## Calculated density and volume per atom of crystals of two elements

This table holds calculated density and volume per atom for 8 crystals of two elements. The calculations were done in VASP at the revPBE level.

| crystal | structure | density (g/cm³) | volume per atom (Å³) |
|---|---|---|---|
| CsMg3 | Pmm2 | 2.1 | 39.8 |
| ScAl3 | Cu3Au type | 3.0 | 17.6 |
| ZrB | P4/mmm | 4.8 | 17.5 |
| TaF3 | ReO3 type | 5.5 | 17.9 |
| ZrB2 | P6/mmm | 6.0 | 10.4 |
| CoO | WC type | 6.4 | 9.7 |
| Ni2Si | Pnma | 7.2 | 11.2 |
| TaV | Cmmm | 11.8 | 16.3 |

The density ranges from 2.1 g/cm³ for CsMg3 to 11.8 g/cm³ for TaV. There is a tendency for the density to be lower when the volume per atom is larger.

One exception is TaV. Its volume per atom is larger than that of ZrB2 (16.3 Å³ against 10.4 Å³), and still its density, at 11.8 g/cm³, is higher than that of ZrB2, at 6.0 g/cm³. Why is TaV denser than ZrB2 when its volume per atom is larger? Density is the mean atomic mass divided by the volume per atom, and the mean atomic mass of TaV is 115.95 u, compared with 37.61 u for ZrB2. The heavier atoms more than make up for the larger volume. Keep in mind that revPBE tends to give slightly larger volumes than measured. The densities are therefore slightly too low.